## Calculated maximum gap near the Fermi level and distance to the site's neighbours of point defects in crystals that contain selenium

The maximum gap near the Fermi level and distance to the site's neighbours of 11 point defects in crystals that contain selenium are shown below. They were computed with the unnamed plane-wave code at the r2SCAN+D4 level.

```
crystal,crystal structure,defect,max. gap near the Fermi level (eV),mean distance to neighbours (Å)
BaAl2Se2S2,Cccm,"O-doped, cell of 28 atoms",3.771,1.7766
AlAgSeS,R3m,"25% Zn, +3% biaxial strain in the (0001) plane",0.227,2.2319
Bi2SeO2,I4/mmm,10% In,1.138,2.2601
GaSe,P-6m2,"Cu-doped, cell of 32 atoms",0.824,2.3409
MgZn4Te2Se3,Cm,16.7% As,1.774,2.3960
Ga2TeSe,R3m,"Cl-doped, −0.5% biaxial strain in the (0001) plane, cell of 28 atoms",0.928,2.6113
InCuSe2,I-42d,10% As,0.429,2.6254
Ga2TeSe2,I4_1md,"Sb-doped, cell of 30 atoms",0.767,2.6263
Zn5CdTe3Se3,P3m1,"Bi-doped, cell of 36 atoms",0.790,2.6434
In2SeS2,I4_1md,"Po-doped, cell of 40 atoms",1.895,2.8777
Cd2TeSe,R3m,"I-doped, −1.2% biaxial strain in the (0001) plane, cell of 28 atoms",0.765,3.0314
```

Among these crystals, the distance to the site's neighbours is largest for I-doped Cd2TeSe and smallest for O-doped BaAl2Se2S2. The values are 3.0314 Å and 1.7766 Å. No clear link between the maximum gap near the Fermi level and the distance to the site's neighbours appears in these data. Averaged over the 5 crystals that contain tellurium, the distance to the site's neighbours is 2.6617 Å. Averaged over the others, it is 2.3521 Å.